Listed here are 7 crystals with the zinc-blende structure with their density of states near the Fermi level, lattice parameter a and density, calculated with MS2 in GPAW.

<table>
<tr><th>crystal</th><th>DOS within 0.2 eV of the Fermi level (states/eV per atom)</th><th>a (Å)</th><th>density (g/cm³)</th></tr>
<tr><td>LiO</td><td>1.92</td><td>4.42</td><td>1.76</td></tr>
<tr><td>AgS</td><td>0.90</td><td>5.66</td><td>5.14</td></tr>
<tr><td>NbGe</td><td>0.97</td><td>5.79</td><td>5.65</td></tr>
<tr><td>AgSe</td><td>0.87</td><td>5.87</td><td>6.13</td></tr>
<tr><td>AgTe</td><td>0.79</td><td>6.19</td><td>6.60</td></tr>
<tr><td>PdTe</td><td>0.78</td><td>5.93</td><td>7.44</td></tr>
<tr><td>GePb</td><td>0.15</td><td>6.29</td><td>7.46</td></tr>
</table>

GePb has the highest density, at 7.46 g/cm³, and LiO the lowest, at 1.76 g/cm³. The density tends to be higher in crystals whose lattice parameter a is larger. Compare AgTe and PdTe. The lattice parameter a is 6.19 Å for AgTe and 5.93 Å for PdTe. The density of AgTe, 6.60 g/cm³, is nevertheless lower than that of PdTe, 7.44 g/cm³. Going down the group, the density grows step by step: AgS 5.14 g/cm³, AgSe 6.13 g/cm³, AgTe 6.60 g/cm³.